The distance to the site's neighbours and change in volume per atom of 18 point defects in crystals that contain silicon are collected here. Each value is the result of a calculation with r2SCAN in VASP 6.6.1.

```
crystal     crystal structure                      defect  mean distance to neighbours (Å)  change in volume (%)
SiGe3                     R3m  Al-doped, cell of 28 atoms                             2.45                   0.4
Si11Sn                     Cm                    9.09% Ga                             2.43                   1.1
TiSiC2                     Cm                      20% Sb                             2.11                   4.3
FeSi                    P2_13  Sn-doped, cell of 32 atoms                             2.67                   5.7
Ni4Si3Ge                   R3                    12.5% Fe                             2.58                  -1.4
SiSn5C6                  P31m   P-doped, cell of 36 atoms                             2.44                   3.4
ZrSiS                  P4/nmm  Zn-doped, cell of 24 atoms                             2.67                   0.1
ZrTiSi2                P2_1/m                      25% Al                             2.70                   3.3
NiSi                    P2_13                      25% Ga                             2.43                   1.8
SiGe7                   P-4m2  In-doped, cell of 32 atoms                             2.57                   1.5
Zr3HfSi4S4               I4mm                      25% As                             2.68                   1.4
HfTi2Si3C6               P31m                     16.7% B                             2.09                   2.5
Si3Sn2                    R3m                     5.56% P                             2.52                  -0.2
MoSi                    P2_13                      25% Ga                             2.82                   2.3
Si6Ge5C                    Cm                     6.67% P                             2.31                  -1.1
Si5Ge4Sn                  R3m                      25% Sb                             2.62                   5.5
Si3N4                  P6_3/m                     12.5% C                             1.84                   2.7
Mg3ZnSi4N8                 P1                     12.5% O                             1.72                   2.7
```

The distance to the site's neighbours and the change in volume per atom show no clear relation in this table. Taken as a group, the 3 crystals that contain zirconium have a mean distance to the site's neighbours of 2.68 Å. The remaining crystals have a mean of 2.37 Å. The distance to the site's neighbours ranges from 1.72 Å for Mg3ZnSi4N8 with 12.5% O to 2.82 Å for MoSi with 25% Ga. Al-doped SiGe3 and P-doped SiSn5C6 have nearly the same distance to the site's neighbours, 2.45 Å and 2.44 Å, but clearly different changes in volume per atom: 0.4 % and 3.4 %.